This table covers 10 boron-doped crystals. The change in volume per atom and distance to the site's neighbours shown for each were calculated with r2SCAN+rVV10, with the unnamed code as the code.

```
crystal    crystal structure                     defect  change in volume (%)  mean distance to neighbours (Å)
Si2GeSnC2               P3m1  B-doped, cell of 36 atoms                   0.7                            2.085
C                       Fmmm  B-doped, cell of 64 atoms                   0.9                            1.481
W2N3                P6_3/mmc  B-doped, cell of 40 atoms                  −0.4                            1.544
GaSb             zinc blende  B-doped, cell of 32 atoms                  −2.7                            2.345
Nb2Si3C5                P3m1  B-doped, cell of 40 atoms                   0.6                            2.082
Ge2Sb2Te5              P-3m1  B-doped, cell of 36 atoms                  −0.1                            2.203
Si2Ge3Sn                  Cm  B-doped, cell of 36 atoms                  −2.2                            2.174
WN                   WC type  B-doped, cell of 36 atoms                   0.4                            2.194
GaP                 wurtzite  B-doped, cell of 36 atoms                  −2.7                            2.062
Y4HfN5                  I4/m  B-doped, cell of 30 atoms                   2.0                            2.424
```

The distance to the site's neighbours and the change in volume per atom appear unrelated in this table, at least in any clear way. On average, the change in volume per atom is 0.7 % for the 3 crystals that contain carbon and −0.8 % for all others. A good pair to compare is B-doped Si2GeSnC2 and B-doped GaP. Their distances to the site's neighbours are close, at 2.085 Å and 2.062 Å, while their changes in volume per atom are well apart, at 0.7 % and −2.7 %.